Band gaps for a set of crystals that contain aluminium

Below are the band gaps for 10 crystals that contain aluminium, calculated with PBE+D3(BJ) as implemented in PySCF. The geometries used here come from an earlier relaxation with PBEsol. The mean atomic mass in the table is not a calculated result but follows directly from the formula.

```
crystal,structure,band gap (eV),mean atomic mass (u)
Al2B3As5,R3m,0.28,46.10
AlGa2Sb3,P3m1,0.35,88.62
Al4Sb3As,P-43m,0.77,68.52
Al4SbAs3,P-43m,0.79,56.81
AlB3P4,P-43m,0.97,22.91
Al2BP3,C222_1,1.03,26.28
GaAlAs2,P-4m2,1.07,61.64
Al2AsP,Pmc2_1,1.75,39.96
GaAl3N4,Pm-3m,1.77,25.84
AlN,rock salt,4.52,20.49
```

AlN has the largest band gap in the table at 4.52 eV, while Al2B3As5 has the smallest at 0.28 eV. On the whole, a larger band gap goes along with a lower mean atomic mass in this set. This does not hold for Al2AsP and AlB3P4: the band gap of Al2AsP is larger (1.75 eV compared with 0.97 eV), but its mean atomic mass is higher, 39.96 u against 22.91 u.